Listed are 10 crystals of space group P-6m2 together with their mean nearest-neighbour distance and density. The numbers come from calculations with PET-OMat-S, run in UPET.

```
crystal	mean nearest-neighbour distance (Å)	density (g/cm³)
ZrTi	2.9615	5.661
La2CuAgSi2	2.7340	6.172
RbIn6Ag4	2.9935	7.195
LaAlNi4	2.5277	7.420
LaCuAg	2.8512	7.477
CrRuCN	2.0534	8.203
CoCu7	2.3623	8.248
GaCu6Sn	2.6082	8.741
HfNb5N6	2.2289	9.113
DyFeNi4	2.4927	9.135
```

The density mostly runs against the mean nearest-neighbour distance. Crystals whose mean nearest-neighbour distance is larger generally show a lower density. There are exceptions, DyFeNi4 among them. Its mean nearest-neighbour distance (2.4927 Å) is larger than that of CrRuCN (2.0534 Å), while its density (9.135 g/cm³) is higher than that of CrRuCN (8.203 g/cm³). The highest density in the table belongs to DyFeNi4, at 9.135 g/cm³. At the other end, ZrTi has the lowest density, at 5.661 g/cm³.